Crystals that contain sulfur: Poisson's ratio, transverse speed of sound, Young's modulus and bulk modulus

The table covers 15 crystals that contain sulfur. Each row gives Poisson's ratio, transverse speed of sound, Young's modulus and bulk modulus as calculated with MACE-MPA-0, using MACE 0.3.16.

```
crystal            Poisson's ratio  transverse speed of sound (km/s)  Young's modulus (GPa)  bulk modulus (GPa)
Pb2SeS (Pmmn)                 0.29                             1.716                     58                46.6
BPSO3 (P1)                    0.12                             4.465                    113                49.1
Zr3HfS8 (R-3m)                0.22                             3.316                    143                84.2
Na4ZnCdS4 (I222)              0.31                             2.020                     30                26.9
Al2CS (P3m1)                  0.28                             4.629                    142               106.3
ZnCu3S4 (P3m1)                0.36                             2.298                     62                72.9
Zn4Cd2Te3S3 (Cm)              0.32                             1.946                     50                45.1
Tl3AsSe2S (Cm)                0.35                             0.712                      9                10.3
Hf2SeS3 (Imm2)                0.23                             1.992                     60                37.3
TiMnCu2S4 (I-42m)             0.38                             2.159                     49                68.7
GdAgS2 (R3m)                  0.39                             1.294                     24                37.2
EuZrSO2 (P4/mmm)              0.27                             2.859                    117                83.2
Mg3HgSeS3 (P3m1)              0.35                             2.133                     45                51.3
Cd6TeSeS4 (C222)              0.36                             1.688                     38                45.1
Mg4TeS3 (P3m1)                0.35                             2.438                     41                46.8
```

I see a tendency for the bulk modulus to be higher in crystals whose Young's modulus is higher. Hf2SeS3 and Mg3HgSeS3 go against this: Hf2SeS3 has the higher Young's modulus (60 GPa against 45 GPa), yet its bulk modulus is lower, 37.3 GPa against 51.3 GPa. Zr3HfS8 has the highest Young's modulus in the table, 143 GPa, and Tl3AsSe2S the lowest, 9 GPa.